## Calculated electron affinity, ionisation energy and surface energy for films that contain titanium

Electron affinity, ionisation energy and surface energy were calculated for 11 films that contain titanium with r2SCAN+rVV10 in the unnamed code and are collected below.

```
crystal,crystal structure,film,electron affinity (eV),ionisation energy (eV),surface energy (J/m²)
Cs2TiBr3Cl3(11-20),R3m,11.1 Å,4.879,6.78,0.20
Ti3Pb2O8(110),C2/m,10.6 Å,2.998,5.70,0.76
TiGeO4(100),Cmmm,12.8 Å,5.951,7.94,0.98
ZrTiO4(100),Pmma,9.7 Å,4.059,6.69,1.10
KLaTiO4(100),P4/nmm,5.7 Å,1.681,4.46,1.18
ZrTi3O8(100),Cmmm,9.9 Å,5.741,7.66,1.23
KLaTi2O6(100),I-42m,10.9 Å,3.703,6.51,1.27
MgTiO3(0001),R-3,13.9 Å,1.978,6.01,1.40
TiO2(110),I4_1/amd,9.3 Å,4.340,6.99,1.60
TiNiGe(110),half-Heusler,7.9 Å,4.123,4.30,2.64
TiSi(100),Pnma,6.5 Å,2.984,3.02,2.65
```

Where the ionisation energy is higher, the electron affinity is mostly larger too. Exception: MgTiO3(0001) has the higher ionisation energy (6.01 eV vs 4.30 eV for TiNiGe(110)), but its electron affinity is smaller (1.978 eV vs 4.123 eV). Another exception: the ionisation energy of KLaTiO4(100) is higher than that of TiSi(100) (4.46 eV vs. 3.02 eV), yet the electron affinity of KLaTiO4(100) is smaller (1.681 eV vs. 2.984 eV). The highest ionisation energy belongs to TiGeO4(100) (7.94 eV) and the lowest to TiSi(100) (3.02 eV).